### Calculated values of maximum gap near the Fermi level and substitution energy for bromine-doped crystals

In the following table you will find 11 bromine-doped crystals together with their maximum gap near the Fermi level and substitution energy. All of these numbers were calculated with HSE06 in the unnamed code.

| crystal | crystal structure | defect | max. gap near the Fermi level (eV) | substitution energy (eV) |
|---|---|---|---|---|
| AlN | wurtzite | Br-doped, cell of 72 atoms | 4.983 | 9.98 |
| BaTiO3 | R3m | Br-doped, cell of 35 atoms | 3.590 | 5.27 |
| ZnS | P6_3mc | Br-doped, cell of 32 atoms | 3.038 | 2.50 |
| ZnCd5Se2S4 | Cm | Br-doped, cell of 24 atoms | 1.731 | 1.29 |
| BaScCuSe3 | Cmcm | Br-doped, cell of 36 atoms | 1.555 | 1.12 |
| CuInS2 | P-4m2 | Br-doped, cell of 32 atoms | 1.006 | 1.45 |
| HfNb3O6 | R-3 | Br-doped, cell of 40 atoms | 0.934 | 5.05 |
| CdGeP2 | I-42d | Br-doped, cell of 32 atoms | 0.933 | 0.96 |
| Ag3AsS4 | Pmn2_1 | Br-doped, cell of 32 atoms | 0.729 | 0.11 |
| CdCu2GeS4 | Pmn2_1 | Br-doped, cell of 32 atoms | 0.691 | 1.17 |
| CdSe | rock salt | Br-doped, cell of 32 atoms | 0.308 | -0.46 |

I find the highest substitution energy for Br-doped AlN, 9.98 eV, and the lowest for Br-doped CdSe, -0.46 eV. Crystals with a larger maximum gap near the Fermi level mostly have a higher substitution energy as well. The tendency does not hold for Br-doped ZnCd5Se2S4 and Br-doped HfNb3O6. The maximum gap near the Fermi level of Br-doped ZnCd5Se2S4 is 1.731 eV and that of Br-doped HfNb3O6 is 0.934 eV, but the substitution energy of Br-doped ZnCd5Se2S4, 1.29 eV, is lower than the 5.05 eV of Br-doped HfNb3O6. Each defect is neutral, and its energy is taken relative to the pure elements with which atoms are exchanged.